**A worked example: electron affinity and minimum direct gap in films that contain nitrogen**

Each row of the table is one of 6 films that contain nitrogen, and the columns give the electron affinity and minimum direct gap. These values were obtained by calculation with HSE06 in VASP 6.6.1. The geometry of each crystal comes from an earlier relaxation with PBEsol, a separate method.

```
crystal         crystal structure                    film  electron affinity (eV)  minimum direct gap (eV)
BN(110)               zinc blende                   6.4 Å                   3.825                    4.013
YAl2N3(110)                Cmc2_1                   5.0 Å                   1.546                    2.519
InAlN2(11-20)                   –  8 Å, In at the surface                   3.857                    2.138
ScAlN2(11-20)                   –  8 Å, Al at the surface                   2.502                    2.013
Li2SnN2(11-20)              P-3m1                   6.5 Å                   3.200                    1.970
YScN2(110)                 P4/mmm                   9.4 Å                   2.609                    1.065
```

For minimum direct gap and electron affinity, this table shows no clear relation. For electron affinity, the table runs from 1.546 eV for YAl2N3(110) up to 3.857 eV for InAlN2(11-20).